Given: the volume per atom and density of 18 crystals of three elements, as calculated with PBE in VASP. The mean atomic mass needs no calculation of the crystal. The formula gives it.

```
crystal,mean atomic mass (u),volume per atom (Å³),density (g/cm³)
Be2CdO3 (Cmc2_1),29.74,9.3,5.3
AlB3P4 (I-43m),22.91,11.6,3.3
Fe2PbO (P6/mmm),83.72,16.1,8.6
Ga4P3N (Amm2),48.23,18.4,4.3
GaBAs2 (P-4m2),57.59,18.5,5.2
BaTa3O2 (P-4m2),118.70,18.6,10.6
Cd2TeO (P6_3/mmc),92.10,21.9,7.0
Zn4Te3O (I-43m),82.54,22.2,6.2
In2SiS (Pmmm),72.45,23.5,5.1
Na3TlCl4 (Im-3m),51.89,24.4,3.5
Zr3WSi (Pm-3m),97.12,25.1,6.4
SrMg6Si (Amm2),32.69,25.1,2.2
HfNbTe4 (P-6m2),130.30,27.6,7.8
GaBiSe4 (P2/m),99.10,27.9,5.9
Mg2CdSe3 (P1),66.32,27.9,3.9
In4Sb3As (P-43m),112.44,34.7,5.4
KSrBr3 (cubic perovskite),73.29,42.9,2.8
Cs3TlN2 (P-3m1),105.19,46.3,3.8
```

Crystals with a higher mean atomic mass mostly have a higher density. KSrBr3 breaks this tendency: its mean atomic mass is higher than that of Be2CdO3 (73.29 u against 29.74 u), yet its density is lower (2.8 g/cm³ against 5.3 g/cm³). Although KSrBr3 has heavier atoms than Be2CdO3, its volume per atom is 42.9 Å³ against 9.3 Å³. As density is mean atomic mass over volume per atom, this makes KSrBr3 the less dense. The tendency fails for In4Sb3As and Fe2PbO too. With 112.44 u against 83.72 u, the mean atomic mass of In4Sb3As is higher, yet its density, 5.4 g/cm³, is lower than the 8.6 g/cm³ found for Fe2PbO. Compare the volumes per atom: 34.7 Å³ for In4Sb3As, 16.1 Å³ for Fe2PbO. The extra room taken by each atom explains why In4Sb3As is less dense despite its heavier atoms.